**Data on formation energy, band gap and effective hole mass for crystals of space group R3**

Covered here: 11 crystals of space group R3, each with its formation energy, band gap and effective hole mass as calculated by PBE in VASP.

```
crystal    formation energy (eV/atom)  band gap (eV)  hole mass (mₑ)
LuGaIn2O6                     -2.1185            2.0            2.56
NaNb2HO6                      -2.1757            2.8            2.27
LaAl2GaO6                     -2.7238            3.7            2.14
HfZnFe2O6                     -1.9089            0.8            2.03
BaHfFe2O6                     -2.1960            0.9            2.01
TiSi5C6                       -0.1894            1.7            1.60
Mg2ZrSnS6                     -1.0807            0.9            1.13
Ag5AuCl6                      -0.3721            1.0            1.04
Al3GaSe6                      -0.6806            0.4            0.50
AlGa5P6                       -0.4482            1.4            0.27
AlGa2As3                      -0.3835            0.5            0.11
```

TiSi5C6 has the highest formation energy in the table, at -0.1894 eV/atom, and LaAl2GaO6 the lowest, at -2.7238 eV/atom. In general, a higher formation energy goes with a smaller effective hole mass in this table. Consider TiSi5C6 and Al3GaSe6. Although the formation energy of TiSi5C6 is higher (-0.1894 eV/atom against -0.6806 eV/atom), its effective hole mass is larger: 1.60 mₑ against 0.50 mₑ. Mean formation energy: -2.2246 eV/atom for the 5 crystals that contain oxygen, -0.5257 eV/atom for the others. Whether every one of these crystals can be made is not shown by calculations like these, and some exist only on paper.